## Calculated maximum gap near the Fermi level and substitution energy for point defects in crystals that contain lithium

The table lists maximum gap near the Fermi level and substitution energy for 6 point defects in crystals that contain lithium. All values were calculated with PBEsol in ABINIT 10.8.3.

| crystal | crystal structure | defect | max. gap near the Fermi level (eV) | substitution energy (eV) |
|---|---|---|---|---|
| LiNbS3 | R-3 | Cd-doped, cell of 30 atoms | 0.677 | 1.339 |
| Li6BrCl5 | P2/m | F-doped, cell of 24 atoms | 4.697 | -1.526 |
| LiF | rock salt | Na-doped, cell of 32 atoms | 8.726 | 0.994 |
| Li2HfMoO6 | R3 | W-doped, cell of 40 atoms | 2.537 | -1.006 |
| Li2TaNbO6 | R3 | Mg-doped, cell of 40 atoms | 3.272 | 0.038 |
| LiTaO3 | R3c | Zr-doped, cell of 40 atoms | 3.609 | 1.571 |

No clear link between maximum gap near the Fermi level and substitution energy appears here. At the top of the range is Na-doped LiF, with the largest maximum gap near the Fermi level: 8.726 eV. At the bottom is Cd-doped LiNbS3, with 0.677 eV. Two points about the defects. They are neutral, and their energies assume atoms are exchanged with the pure elements.